# Values of net spin moment per atom and band gap on the k-point mesh for a set of crystals of four elements

Here are 6 crystals of four elements with their net spin moment per atom and band gap on the k-point mesh, calculated with r2SCAN using VASP. All structures had been relaxed beforehand with PBE+U. A gap below 0.1 eV counts as zero.

| crystal | net moment per atom (μB) | gap on the k-point mesh (eV) |
|---|---|---|
| Sr2MnOsO6 (I4/m) | 0.236 | 0.0 |
| Na2MnP2O7 (Imma) | 0.000 | 2.3 |
| RbTaV3O9 (Pmn2_1) | 0.214 | 0.4 |
| Li6NiOF6 (I4/mmm) | 0.000 | 2.2 |
| RbK2V3O8 (P-3m1) | 0.000 | 0.9 |
| La2CoRuO6 (P2_1/c) | 0.100 | 0.3 |

Crystals with a larger band gap on the k-point mesh mostly have a smaller net spin moment per atom, though not in every case. Compare RbTaV3O9 with La2CoRuO6. The band gap on the k-point mesh of RbTaV3O9 is larger (0.4 eV against 0.3 eV), and still its net spin moment per atom of 0.214 μB is larger than that of La2CoRuO6, which is 0.100 μB.